### Effective hole mass, effective electron mass, lattice parameter a and formation energy for a set of crystals of space group Fm-3m

The table below lists the effective hole mass, effective electron mass, lattice parameter a and formation energy of 10 crystals of space group Fm-3m. I calculated all values with WC in SIESTA 5.4.2.

```
crystal    hole mass (mₑ)  electron mass (mₑ)  a (Å)  formation energy (eV/atom)
KLaTi2O6              1.2               0.536   7.77                       −3.31
Ba2ZrSnO6             1.2               0.442   8.34                       −2.94
Ba2LaPO6              1.6               0.540   8.19                       −2.93
Ba2TiPbO6             1.2               0.358   8.27                       −2.67
Sr2TiPbO6             1.2               0.366   8.14                       −2.61
Ca2TiPbO6             1.2               0.368   8.06                       −2.47
Ca6SbAsN2             0.2               0.190   9.52                       −1.33
Ca6Sb2AsN             0.2               0.214  10.20                       −1.19
Li2PtCl6              2.1               0.500   9.36                       −1.07
Ag2PtCl6              1.6               0.472   9.25                       −0.41
```

I see a tendency for effective electron mass and effective hole mass to go up together, with some exceptions. There are exceptions, such as KLaTi2O6 and Ag2PtCl6: KLaTi2O6 has the larger effective electron mass (0.536 mₑ against 0.472 mₑ), yet its effective hole mass is smaller (1.2 mₑ against 1.6 mₑ).

The largest effective electron mass in the table belongs to Ba2LaPO6 (0.540 mₑ), the smallest to Ca6SbAsN2 (0.190 mₑ). Among the 3 crystals that contain calcium, the effective electron mass averages 0.257 mₑ. The remaining crystals average 0.459 mₑ.